Crystals of space group P-1: lattice parameter b, band gap, mean nearest-neighbour distance and density of states near the Fermi level

Calculated with PBE in GPAW 26.7.0, the lattice parameter b, band gap, mean nearest-neighbour distance and density of states near the Fermi level of 6 crystals of space group P-1 are summarized in the following table.

```json
[
  {"crystal": "AgSiF6", "b (Å)": 5.23, "band gap (eV)": 0.0, "mean nearest-neighbour distance (Å)": 1.77, "DOS within 0.2 eV of the Fermi level (states/eV per atom)": 0.7},
  {"crystal": "CoCuAs4", "b (Å)": 5.17, "band gap (eV)": 0.0, "mean nearest-neighbour distance (Å)": 2.36, "DOS within 0.2 eV of the Fermi level (states/eV per atom)": 0.3},
  {"crystal": "AgPbF6", "b (Å)": 5.72, "band gap (eV)": 0.0, "mean nearest-neighbour distance (Å)": 2.09, "DOS within 0.2 eV of the Fermi level (states/eV per atom)": 0.5},
  {"crystal": "AgGeF6", "b (Å)": 5.38, "band gap (eV)": 0.0, "mean nearest-neighbour distance (Å)": 1.87, "DOS within 0.2 eV of the Fermi level (states/eV per atom)": 0.6},
  {"crystal": "AlCu", "b (Å)": 6.40, "band gap (eV)": 0.0, "mean nearest-neighbour distance (Å)": 2.47, "DOS within 0.2 eV of the Fermi level (states/eV per atom)": 0.2},
  {"crystal": "AgSnF6", "b (Å)": 5.57, "band gap (eV)": 0.0, "mean nearest-neighbour distance (Å)": 2.01, "DOS within 0.2 eV of the Fermi level (states/eV per atom)": 0.6}
]
```

At 2.47 Å, the mean nearest-neighbour distance of AlCu is the largest in the table. That of AgSiF6, 1.77 Å, is the smallest. Across the table, mean nearest-neighbour distance and density of states near the Fermi level broadly move in opposite directions. Down the group, the mean nearest-neighbour distance increases monotonically (AgSiF6 1.77 Å, AgGeF6 1.87 Å, AgSnF6 2.01 Å, AgPbF6 2.09 Å).